Calculated values of mean nearest-neighbour distance and minimum direct gap follow for 11 crystals that contain carbon. Method: vdW-DF-C09. Program: SIESTA. Mean atomic mass is included for reference. It is derived from the formula alone.

```
crystal	mean atomic mass (u)	mean nearest-neighbour distance (Å)	minimum direct gap (eV)
Li3SnC2 (Imm2)	27	1.9554	0.67
SnC (zinc blende)	65	2.2038	0.78
Hf2CN4 (P-3m1)	61	1.7263	2.69
SiC (zinc blende)	20	1.9011	4.49
TiC (zinc blende)	30	2.0361	0.36
SiC (R3m)	20	1.9002	2.78
NaCNO (R3m)	16	1.5200	4.61
Si4SnC5 (I-4m2)	29	1.9370	1.17
GeSiC2 (P-6m2)	31	1.8410	1.36
Si3CO8 (C2/m)	19	1.6741	2.74
TiSi4C5 (I-4m2)	22	1.9167	1.03
```

The minimum direct gap ranges from 0.36 eV for TiC to 4.61 eV for NaCNO. Sorting by minimum direct gap roughly reverses the order by mean nearest-neighbour distance. A larger minimum direct gap mostly means a smaller mean nearest-neighbour distance. SiC (zinc blende) and Hf2CN4 go against this. SiC (zinc blende) has the larger minimum direct gap (4.49 eV against 2.69 eV), yet its mean nearest-neighbour distance is larger: 1.9011 Å against 1.7263 Å. For crystals that contain tin (3 of them), the average minimum direct gap is 0.87 eV. For the others it is 2.51 eV.